Computed Debye temperature and elastic constant C13 for crystals that contain lanthanum

Using MACE 0.3.16, the Debye temperature and elastic constant C13 of 14 crystals that contain lanthanum were calculated with MACE-MPA-0. The results are tabulated below.

| crystal | structure | elastic Debye temperature (K) | C13 (GPa) |
|---|---|---|---|
| La2AsO2 | I4/mmm | 294.74 | 65 |
| LaScCO | R3m | 439.27 | 74 |
| LaY2N3 | P-3m1 | 507.62 | 77 |
| LaTlSe2 | R-3m | 176.43 | 22 |
| LaScB2Se6 | R-3 | 216.22 | 35 |
| LaGdV2O8 | I-4m2 | 382.30 | 81 |
| LaMoGe3 | P6_3/mmc | 320.25 | 80 |
| CaLa2MnO6 | R-3 | 369.60 | 77 |
| La2P | I4/mmm | 258.72 | 43 |
| LaZnPt2 | P6_3/mmc | 220.67 | 86 |
| Sr2LaIrO6 | R-3 | 300.77 | 78 |
| La5YO9 | P3m1 | 279.02 | 76 |
| LaYBr3Cl3 | P-6 | 200.55 | 31 |
| CaLaAlO4 | I4mm | 589.53 | 124 |

Where the elastic constant C13 is higher, the Debye temperature is usually higher too. One exception is given by LaZnPt2 and LaScCO, with values of elastic constant C13 of 86 GPa and 74 GPa and values of Debye temperature of 220.67 K and 439.27 K. Here the crystal with the higher elastic constant C13, LaZnPt2, has the lower Debye temperature.